Calculations with r2SCAN in the unnamed plane-wave code gave the minimum direct gap and effective hole mass of 18 crystals of space group Cm that contain antimony. These values are collected in the table. Mean atomic mass depends only on the formula. It is not a result of the calculations.

| crystal | mean atomic mass (u) | minimum direct gap (eV) | hole mass (mₑ) |
|---|---|---|---|
| Al6SbAs3P2 | 47.53 | 1.93 | 0.3 |
| Ga3SbN4 | 48.37 | 1.48 | 0.9 |
| Al2B4Sb2As3P | 49.71 | 0.75 | 0.3 |
| Al4SbAs2P | 51.31 | 1.34 | 0.3 |
| Al4SbAs3 | 56.81 | 1.54 | 0.3 |
| Al7Sb4As3 | 64.33 | 1.39 | 0.3 |
| Al5Ga3Sb4As4 | 70.68 | 0.40 | 0.2 |
| Ga4SbAs2P | 72.68 | 0.38 | 0.1 |
| Al2GaInSbAs3 | 73.13 | 1.01 | 0.2 |
| AlGa4Sb3AsP | 77.71 | 0.83 | 0.1 |
| In6SbAsP4 | 84.12 | 0.45 | 0.1 |
| Al2InSb3 | 89.01 | 1.21 | 0.2 |
| Al2Ga3InSb6 | 92.38 | 0.39 | 0.1 |
| GaSb4As5 | 93.14 | 1.04 | 0.4 |
| AlGaIn2Sb3As | 95.82 | 0.40 | 0.1 |
| AlGaInSb3 | 96.13 | 0.68 | 0.1 |
| AlGa2In3Sb6 | 103.45 | 0.31 | 0.1 |
| AlIn4Sb5 | 109.51 | 0.39 | 0.1 |

Where the effective hole mass is larger, the minimum direct gap is mostly larger too. Al5Ga3Sb4As4 and AlGa4Sb3AsP break the tendency. With 0.2 mₑ, the effective hole mass of Al5Ga3Sb4As4 is larger than the 0.1 mₑ of AlGa4Sb3AsP. Its minimum direct gap, 0.40 eV, is smaller than the 0.83 eV of AlGa4Sb3AsP. Al2B4Sb2As3P and Al2InSb3 form another exception. Al2B4Sb2As3P has the larger effective hole mass, 0.3 mₑ against 0.2 mₑ. Its minimum direct gap is nonetheless smaller, 0.75 eV against 1.21 eV.